**Density, formation energy and mean nearest-neighbour distance across crystals that contain gallium**

Below are the density, formation energy and mean nearest-neighbour distance of 13 crystals that contain gallium, each calculated with MACE-MPA-0 using MACE.

```
crystal              density (g/cm³)  formation energy (eV/atom)  mean nearest-neighbour distance (Å)
Ga2Cd3Pt3 (Pmm2)              11.947                     −0.2570                               2.6187
Al3GaIn6B2Sb12 (P1)            5.213                      0.0411                               2.5884
GaRh3Ge2 (P6/mmm)              8.609                     −0.4516                               2.5497
Ga3AuAs2Se2 (P-4m2)            5.985                     −0.3347                               2.5057
Al3Ga4BiAs6 (I-4m2)            4.877                     −0.3073                               2.5037
AlGa4InAs6 (P3m1)              4.888                     −0.3394                               2.5031
Ga2HgSe4 (I-4)                 5.675                     −0.5236                               2.4982
Al3Ga3AsP5 (Pmm2)              3.390                     −0.5109                               2.3858
Al4GaAsP4 (Cm)                 2.944                     −0.5668                               2.3849
Ga5Sb3N2 (C2)                  5.865                     −0.0464                               2.2107
YSc2Ga4InN8 (I-4m2)            5.154                     −0.7466                               2.0403
YAl4Ga3N8 (Cm)                 4.515                     −1.0270                               1.9317
ScGaCu2O4 (P-31m)              5.147                     −1.9587                               1.9130
```

On the whole, the mean nearest-neighbour distance follows the formation energy: a higher formation energy mostly comes with a larger mean nearest-neighbour distance. I note an exception in Ga5Sb3N2 and GaRh3Ge2. The formation energy is −0.0464 eV/atom for Ga5Sb3N2 and −0.4516 eV/atom for GaRh3Ge2, and the mean nearest-neighbour distance is 2.2107 Å and 2.5497 Å, so the mean nearest-neighbour distance of Ga5Sb3N2 is smaller. For formation energy, the range runs from −1.9587 eV/atom for ScGaCu2O4 up to 0.0411 eV/atom for Al3GaIn6B2Sb12.

A calculation like this cannot tell me whether all of these crystals can be made. Some of them are known only on paper.